This table holds formation energy, effective hole mass and minimum direct gap for 6 crystals of four elements, all calculated in VASP at the PBE level.

```
crystal           formation energy (eV/atom)  hole mass (mₑ)  minimum direct gap (eV)
AlGa3In2N6 (Pm)                        -0.35           0.283                     0.56
Sc2AlGaN4 (Pmm2)                       -1.22           0.476                     1.85
YAl2BN4 (P3m1)                         -0.86           0.693                     2.11
BaSrTi2O6 (R3m)                        -3.12           1.374                     2.35
LuAlBi2O6 (R3)                         -2.14           1.535                     3.15
LaSc2AlO6 (R32)                        -3.20           1.465                     3.66
```

As a rule, the minimum direct gap is smaller in crystals whose formation energy is higher. The tendency does not hold for YAl2BN4 and Sc2AlGaN4. Despite a higher formation energy (-0.86 eV/atom against -1.22 eV/atom), YAl2BN4 has a larger minimum direct gap, 2.11 eV against 1.85 eV. The 3 crystals that contain oxygen have a mean formation energy of -2.82 eV/atom. The others average -0.81 eV/atom. At the top of the formation energy range is AlGa3In2N6 with -0.35 eV/atom. At the bottom is LaSc2AlO6 with -3.20 eV/atom.